Substitution energy and distance to the site's neighbours of point defects in crystals that contain zinc

Here we compare substitution energy and distance to the site's neighbours for 10 point defects in crystals that contain zinc. The values come from calculations with PBEsol, run in VASP.

```
crystal     crystal structure                      defect  substitution energy (eV)  mean distance to neighbours (Å)
Zn11Ir2                 I-43m  Ni-doped, cell of 26 atoms                       0.0                             2.58
ZrZnO3                    R3c  In-doped, cell of 40 atoms                       1.8                             2.21
ZnSnP2                  I-42d  Ni-doped, cell of 32 atoms                       0.5                             2.18
Zn2SeS                   P3m1  Cl-doped, cell of 32 atoms                       1.2                             2.55
ZnCdW2O8                   P2   V-doped, cell of 24 atoms                       1.8                             1.91
MgZnO2                   C2/m  Cl-doped, cell of 32 atoms                       4.8                             2.40
ZnCuO2                   P3m1   P-doped, cell of 36 atoms                       1.9                             2.21
MgZnCd3Te5                R3m  Bi-doped, cell of 30 atoms                       2.4                             2.81
Cu2ZnSnS4               I-42m  Lu-doped, cell of 32 atoms                      -2.7                             2.52
Mg3Zn5O8                   Pm   F-doped, cell of 32 atoms                       0.5                             2.18
```

Compare distance to the site's neighbours with substitution energy. No clear pattern emerges in this table. Compare the two ends. Cl-doped MgZnO2 shows the highest substitution energy, 4.8 eV. Lu-doped Cu2ZnSnS4 shows the lowest substitution energy, -2.7 eV.

Neutral defects are considered. Atoms are exchanged with the pure elements when the energies are computed.